# Data for crystals of three elements: calculated minimum direct gap, effective electron mass and effective hole mass

We calculated the minimum direct gap, effective electron mass and effective hole mass of 9 crystals of three elements with revTPSS. The calculations were run in VASP, and the results are collected in the table below. The mean atomic mass needs no calculation of this kind, since it is fixed by the formula of each crystal.

```
crystal   structure  minimum direct gap (eV)  mean atomic mass (u)  electron mass (mₑ)  hole mass (mₑ)
Al3InO6          R3                     3.67                  29.2                0.34           2.002
VCu3S4        P-43m                     1.45                  46.2                1.79           0.736
NaLiS2     P6_3/mmc                     1.11                  23.5                0.41           0.790
MgZnSe2        P3m1                     1.87                  61.9                0.14           0.370
SiGe3O8        P2/m                     2.03                  31.2                0.26           1.282
Al3Sb2As       P3m1                     0.62                  66.6                0.12           0.212
ZrTiO4       I4_1md                     2.56                  33.8                1.19           2.059
Si3SnO8        C2/m                     3.43                  27.6                0.35           1.299
GaAlN2         P3m1                     2.57                  31.2                0.22           0.589
```

As a rule, crystals with a larger effective hole mass also have a larger minimum direct gap, though the tendency is not strict. One exception is NaLiS2. Its effective hole mass is larger than that of MgZnSe2 (0.790 mₑ against 0.370 mₑ), yet its minimum direct gap is smaller (1.11 eV against 1.87 eV). A similar effective hole mass does not guarantee a similar minimum direct gap. For SiGe3O8 and Si3SnO8 the effective hole mass is 1.282 mₑ and 1.299 mₑ, while the minimum direct gap is 2.03 eV and 3.43 eV.